### Young's modulus, elastic constant C13 and elastic constant C33 of crystals that contain calcium

The table below lists the Young's modulus, elastic constant C13 and elastic constant C33 of 12 crystals that contain calcium, all calculated with SevenNet-l3i5 in SevenNet.

| crystal | Young's modulus (GPa) | C13 (GPa) | C33 (GPa) |
|---|---|---|---|
| Ca3TiAs2C (P-6m2) | 39 | 45.20 | 115.2 |
| K2CaF4 (I4/mmm) | 52 | 19.03 | 71.2 |
| SrCaCu2S4 (P4/mmm) | 60 | 32.44 | 98.5 |
| CaCN2 (R-3m) | 62 | 51.38 | 192.4 |
| BaCa2F6 (P-3m1) | 71 | 51.27 | 111.0 |
| SrCa2F6 (P-3m1) | 87 | 56.81 | 118.7 |
| SrCa3O4 (R-3m) | 156 | 54.63 | 182.4 |
| CaSc2SnO6 (R-3) | 166 | 59.95 | 199.1 |
| BaCaZr2O6 (P4/mmm) | 185 | 73.99 | 306.1 |
| Ca2TiRuO6 (P4/mmm) | 194 | 120.67 | 264.5 |
| Ca2ZrSnO6 (P4/mmm) | 206 | 74.62 | 303.4 |
| SrCaSn2O6 (P4/mmm) | 209 | 76.41 | 286.2 |

The highest elastic constant C13 we found belongs to Ca2TiRuO6, at 120.67 GPa. The lowest belongs to K2CaF4, at 19.03 GPa. Crystals with a higher elastic constant C13 mostly also have a higher Young's modulus. This does not hold for Ca3TiAs2C and K2CaF4, though: the elastic constant C13 of Ca3TiAs2C is higher (45.20 GPa compared with 19.03 GPa), yet its Young's modulus is lower than that of K2CaF4 (39 GPa compared with 52 GPa). On average, the elastic constant C13 is 76.71 GPa for the 6 crystals that contain oxygen and 42.69 GPa for the rest.